**Calculated elastic constant C13 and elastic constant C11 for crystals that contain barium**

Here are 11 crystals that contain barium. For each I give the elastic constant C13 and elastic constant C11 as I calculated them at the PET-MAD-S 1.6 level with UPET.

| crystal | structure | C13 (GPa) | C11 (GPa) |
|---|---|---|---|
| K5Ba2Sb3 | I4/mmm | 8.97 | 30 |
| BaNa4S2Cl2 | P4/mmm | 15.17 | 38 |
| BaLu2Hf | P-6m2 | 16.64 | 48 |
| Ba2ZrHfTe6 | P-3m1 | 16.97 | 56 |
| BaSn2AsP | P4mm | 20.46 | 51 |
| BaSbH | R3m | 21.16 | 47 |
| BaSr4Al9 | R-3m | 22.86 | 87 |
| BaWS4 | I4_1/a | 24.54 | 51 |
| Ba2CaF6 | P-3m1 | 46.62 | 93 |
| BaAlS2F | P4/mmm | 53.50 | 145 |
| Ba2ZrO4 | I4/mmm | 63.88 | 223 |

Ba2ZrO4 comes out on top in elastic constant C13 at 63.88 GPa, while K5Ba2Sb3 sits at the bottom with 8.97 GPa. As far as I can see, elastic constant C13 and elastic constant C11 tend to rise together here. I'd point out BaSbH and Ba2ZrHfTe6 as a counterexample. BaSbH has an elastic constant C13 of 21.16 GPa and Ba2ZrHfTe6 one of 16.97 GPa, while their elastic constants C11 are 47 GPa and 56 GPa, so the elastic constant C11 of BaSbH is lower.

Calculations of this kind do not tell us whether all of these crystals can actually be made, and some of them exist only on paper.